**Calculated values of Drude plasma energy, density of states near the Fermi level, electron–phonon coupling constant and basal-plane phonon-limited resistivity at 300 K for crystals of space group P-6m2 that contain platinum**

The table lists the Drude plasma energy, density of states near the Fermi level, electron–phonon coupling constant and basal-plane phonon-limited resistivity at 300 K of 8 crystals of space group P-6m2 that contain platinum, calculated with PBEsol in the unnamed plane-wave code.

| crystal | Drude plasma energy (eV) | DOS within 0.2 eV of the Fermi level (states/eV per atom) | electron–phonon coupling λ | basal-plane phonon-limited resistivity at 300 K (μΩ cm) |
|---|---|---|---|---|
| Pd3Pt | 6.15 | 2.2 | 0.6 | 15.71 |
| Pt3Ir | 6.80 | 1.7 | 0.9 | 20.02 |
| Zn3Pt | 7.00 | 0.4 | 0.4 | 10.29 |
| Au3Pt | 7.19 | 0.4 | 0.2 | 3.91 |
| PtRu5 | 7.23 | 0.9 | 0.4 | 8.72 |
| PtRh3 | 7.41 | 1.8 | 0.5 | 13.14 |
| CuPt3 | 7.42 | 1.1 | 0.4 | 7.10 |
| PtIr3 | 7.64 | 1.4 | 0.7 | 15.99 |

The density of states near the Fermi level mostly increases together with the electron–phonon coupling constant. The trend does not hold for Pt3Ir and Pd3Pt. Although the electron–phonon coupling constant of Pt3Ir is larger (0.9 compared with 0.6), its density of states near the Fermi level is lower, at 1.7 states/eV per atom against 2.2 states/eV per atom.